**Data on films with (100) faces: density of states near the Fermi level, surface energy, work function and mean nearest-neighbour distance**

Listed here are 13 films with (100) faces together with their density of states near the Fermi level, surface energy, work function and mean nearest-neighbour distance, which were computed with PBEsol using VASP.

| crystal | crystal structure | film | DOS within 0.2 eV of the Fermi level (states/eV per atom) | surface energy (J/m²) | work function (eV) | mean nearest-neighbour distance (Å) |
|---|---|---|---|---|---|---|
| Ti8CN3(100) | Cmmm | 7.0 Å | 1.0 | 2.62 | 3.5 | 2.0253 |
| TaNbCN(100) | Pmm2 | 7.8 Å | 0.5 | 2.97 | 3.9 | 2.1209 |
| RuPb2(100) | rutile | 10.1 Å | 0.7 | 1.04 | 4.0 | 2.6621 |
| CaFe2AsP(100) | I4mm | 7.7 Å | 0.8 | 1.85 | 4.1 | 2.3358 |
| CeIr2Si2(100) | I4/mmm | 6.1 Å | 1.7 | 2.23 | 4.3 | 2.5034 |
| ThAu2Si2(100) | I4/mmm | 4.3 Å | 0.5 | 1.31 | 4.3 | 2.5937 |
| InPd2Sb(100) | Pmn2_1 | 7.9 Å | 0.4 | 1.12 | 4.5 | 2.6316 |
| Fe3Ni2(100) | C2/m | 5.7 Å | 1.1 | 2.50 | 4.7 | 2.3293 |
| HgTe(100) | I-4m2 | 8.8 Å | 0.4 | 0.19 | 4.7 | 2.9769 |
| Fe3Co(100) | Pmma | 4.0 Å | 1.1 | 2.73 | 4.8 | 2.3487 |
| NiPtSiGe(100) | Pmn2_1 | 7.0 Å | 0.5 | 1.65 | 4.8 | 2.3291 |
| PdSe2(100) | Pa-3 | 12.4 Å | 0.5 | 0.36 | 4.9 | 2.4610 |
| NiPd(100) | C2/m | 17.1 Å | 1.6 | 1.85 | 5.2 | 2.5049 |

The mean nearest-neighbour distance ranges from 2.0253 Å for Ti8CN3(100) up to 2.9769 Å for HgTe(100). There is a general tendency for the surface energy to be lower in crystals whose mean nearest-neighbour distance is larger. This is not without exceptions. CeIr2Si2(100), whose mean nearest-neighbour distance of 2.5034 Å is larger than that of NiPtSiGe(100) (2.3291 Å), has a surface energy of 2.23 J/m², which is higher than the 1.65 J/m² of NiPtSiGe(100). ThAu2Si2(100) and PdSe2(100) likewise depart from the tendency, since ThAu2Si2(100) has the larger mean nearest-neighbour distance (2.5937 Å versus 2.4610 Å) while its surface energy of 1.31 J/m² is higher than the 0.36 J/m² found for PdSe2(100).